The table below gives the minimum optical phonon frequency and volume per atom for 13 crystals of space group Cmme. All values were obtained from PBEsol calculations carried out in VASP 6.6.1.

| crystal | min. optical phonon at Γ (cm⁻¹) | volume per atom (Å³) |
|---|---|---|
| AgAuO | 20.0 | 17.1 |
| CuHgO | -209.8 | 17.5 |
| CuAuO | 48.2 | 14.8 |
| Al2CoCu | 108.4 | 12.1 |
| TlAuO | -45.8 | 22.2 |
| TlCuO | -52.2 | 18.9 |
| WMo | 104.4 | 15.5 |
| LiAuO | -40.3 | 14.4 |
| CuAgO | 33.7 | 14.6 |
| Al2CuRu | 117.8 | 13.1 |
| TiMo | 76.6 | 15.8 |
| NbMo | 108.4 | 16.3 |
| WMoSi4 | 126.8 | 13.3 |

For the majority of entries, a crystal whose minimum optical phonon frequency is higher than that of another has a smaller volume per atom. Comparing NbMo and LiAuO shows a deviation from this behaviour, since NbMo combines a higher minimum optical phonon frequency (108.4 cm⁻¹ against -40.3 cm⁻¹) with a volume per atom that is larger (16.3 Å³ against 14.4 Å³).

Where the table lists a negative phonon frequency, the mode in question is imaginary, and the structure therefore cannot be stable in the form considered.